Properties of crystals that contain calcium: mean nearest-neighbour distance, density of states near the Fermi level and band gap

Using VASP, the mean nearest-neighbour distance, density of states near the Fermi level and band gap of 10 crystals that contain calcium were calculated with r2SCAN. The results are tabulated below. Values of mean atomic mass are taken from the formula and were not calculated.

| crystal | mean nearest-neighbour distance (Å) | DOS within 0.2 eV of the Fermi level (states/eV per atom) | mean atomic mass (u) | band gap (eV) |
|---|---|---|---|---|
| Ca3Al2Si2 (Immm) | 2.7801 | 0.248 | 32.91 | 0.0 |
| Ca2GeSn (Amm2) | 2.9556 | 0.421 | 67.87 | 0.0 |
| CaGe2Sn (P4/mmm) | 3.1274 | 0.409 | 76.01 | 0.0 |
| Ca2YPC (P4/mmm) | 2.6059 | 0.113 | 42.41 | 0.0 |
| BaCaNb2O6 (Fm-3m) | 2.1933 | 0.255 | 45.92 | 0.0 |
| NaCa (P4/mmm) | 3.8048 | 0.718 | 31.53 | 0.0 |
| CaSnBi2 (P4/mmm) | 3.4235 | 0.496 | 144.19 | 0.0 |
| Ca4InBi (P4mm) | 3.2544 | 0.682 | 80.69 | 0.0 |
| CaRu2P2 (I4/mmm) | 2.4919 | 0.257 | 60.83 | 0.0 |
| Ca4Bi2PN (Amm2) | 2.7353 | 0.180 | 77.91 | 0.0 |

Where the mean nearest-neighbour distance is larger, the density of states near the Fermi level is usually higher too. Not all crystals follow this pattern. For Ca3Al2Si2, the mean nearest-neighbour distance is 2.7801 Å and thus larger than the 2.4919 Å of CaRu2P2, while the density of states near the Fermi level of Ca3Al2Si2 (0.248 states/eV per atom) is lower than that of CaRu2P2 (0.257 states/eV per atom).

A further exception is given by Ca2YPC and BaCaNb2O6: the mean nearest-neighbour distance of Ca2YPC is larger (2.6059 Å against 2.1933 Å), yet its density of states near the Fermi level is lower (0.113 states/eV per atom against 0.255 states/eV per atom). The mean nearest-neighbour distance is largest for NaCa and smallest for BaCaNb2O6, with values of 3.8048 Å and 2.1933 Å respectively.